We calculated the mean nearest-neighbour distance and effective hole mass of 11 crystals of three elements with r2SCAN, using the unnamed code. The values are collected below.

| crystal | mean nearest-neighbour distance (Å) | hole mass (mₑ) |
|---|---|---|
| Al5Sb4As (R3m) | 2.61 | 0.219 |
| In5As2P3 (Imm2) | 2.57 | 0.110 |
| LiSbS3 (R3c) | 2.48 | 0.807 |
| Zn5Te3S2 (R3m) | 2.46 | 0.278 |
| Si2Ge3Sn (Cmc2_1) | 2.44 | 0.140 |
| Al5InP6 (P31m) | 2.38 | 0.420 |
| Zr4HfO10 (R-3m) | 2.20 | 0.716 |
| Sc4AlN5 (I4/mmm) | 2.14 | 0.353 |
| MgBeC (half-Heusler) | 2.13 | 0.406 |
| LuTaO4 (P-4m2) | 2.07 | 1.497 |
| Ti2Sn3O10 (Cmmm) | 1.99 | 1.638 |

There is a general tendency for the mean nearest-neighbour distance to be smaller in crystals where the effective hole mass is larger. Compare LiSbS3 and Sc4AlN5: the effective hole mass of LiSbS3 is larger (0.807 mₑ against 0.353 mₑ), while its mean nearest-neighbour distance of 2.48 Å is larger than the 2.14 Å of Sc4AlN5. A further case is Zr4HfO10 against MgBeC: effective hole mass of 0.716 mₑ for Zr4HfO10 and 0.406 mₑ for MgBeC, so Zr4HfO10 has the larger effective hole mass, whereas the mean nearest-neighbour distance of Zr4HfO10 is larger (2.20 Å against 2.13 Å). Across the table the mean nearest-neighbour distance ranges from 1.99 Å for Ti2Sn3O10 to 2.61 Å for Al5Sb4As.